Effective electron mass and minimum direct gap of crystals that contain scandium

This page collects 8 crystals that contain scandium together with their effective electron mass and minimum direct gap, which we calculated with MS2 using VASP 6.6.1. These calculations start from structures that had already been relaxed with PBE. The mean atomic mass in the table was not calculated but simply worked out from each formula.

| crystal | structure | mean atomic mass (u) | electron mass (mₑ) | minimum direct gap (eV) |
|---|---|---|---|---|
| ScInN2 | P3m1 | 46.9 | 0.197 | 0.841 |
| ScGaInN3 | P3m1 | 45.3 | 0.132 | 0.879 |
| ScAlIn2N4 | P4mm | 44.7 | 0.135 | 0.938 |
| NaScTeS | R3m | 56.9 | 0.659 | 1.577 |
| Sc2AlBiO6 | R3 | 42.2 | 0.871 | 2.661 |
| La2ScAlO6 | P4/mmm | 44.6 | 0.560 | 3.128 |
| ScAlO3 | I4/mcm | 24.0 | 1.206 | 3.147 |
| La2YScO6 | Pm | 50.8 | 0.650 | 3.731 |

Looking at the minimum direct gap, the values span from 0.841 eV for ScInN2 to 3.731 eV for La2YScO6. There is a general tendency for the minimum direct gap to be larger in crystals whose effective electron mass is larger, with some exceptions. The tendency does not hold for NaScTeS and La2ScAlO6. Although the effective electron mass of NaScTeS is larger (0.659 mₑ against 0.560 mₑ), its minimum direct gap is smaller than that of La2ScAlO6 (1.577 eV against 3.128 eV). NaScTeS and La2YScO6 have nearly the same effective electron mass, 0.659 mₑ and 0.650 mₑ, yet their minimum direct gap differs clearly, at 1.577 eV and 3.731 eV.